Using the chgnet package with CHGNet 0.3.0, we computed the density and volume per atom of 14 crystals of space group Fm-3m. The results are listed in the table. No calculation was needed for the mean atomic mass, as it was obtained from the formula of each crystal.

```
crystal	density (g/cm³)	volume per atom (Å³)	mean atomic mass (u)
Ca6SnO8	3.6	14.78	32.48
Sr2VAlO6	5.1	11.34	34.92
K2GaAgF6	3.8	16.35	36.98
Sr2VGaO6	5.5	11.84	39.19
BaSrTi2O6	5.4	12.70	41.67
Sr2VInO6	5.5	13.09	43.70
Sr2TaAlO6	6.5	12.16	47.92
Cs2LiInF6	4.8	17.41	50.16
Cs2GaAgF6	5.1	18.11	55.74
Ba2HfTiO6	7.1	13.97	59.70
Ba2TaFeO6	7.3	13.78	60.74
Cs2AuPtF6	6.5	19.72	77.19
GaSn3	6.9	25.59	106.46
Cs2KAlI6	3.9	46.96	109.33
```

- At the top end, the volume per atom of Cs2KAlI6 was 46.96 Å³. At the bottom end was Sr2VAlO6, with a volume per atom of 11.34 Å³.
- When the crystals were compared, those with a larger volume per atom mostly also had a higher mean atomic mass.
- The trend was broken by Ca6SnO8 and Sr2TaAlO6: although the volume per atom of Ca6SnO8 (14.78 Å³) was larger than that of Sr2TaAlO6 (12.16 Å³), its mean atomic mass (32.48 u) was lower than that of Sr2TaAlO6 (47.92 u).
- Going down the group in the series Sr2VAlO6 11.34 Å³, Sr2VGaO6 11.84 Å³, Sr2VInO6 13.09 Å³, the volume per atom rose each time.
- The 8 crystals that contain oxygen had a mean volume per atom of 12.96 Å³, while the mean for the remaining crystals was 24.02 Å³.

Calculations like these said nothing about whether the crystals can all be made. Some of them have never been more than paper structures.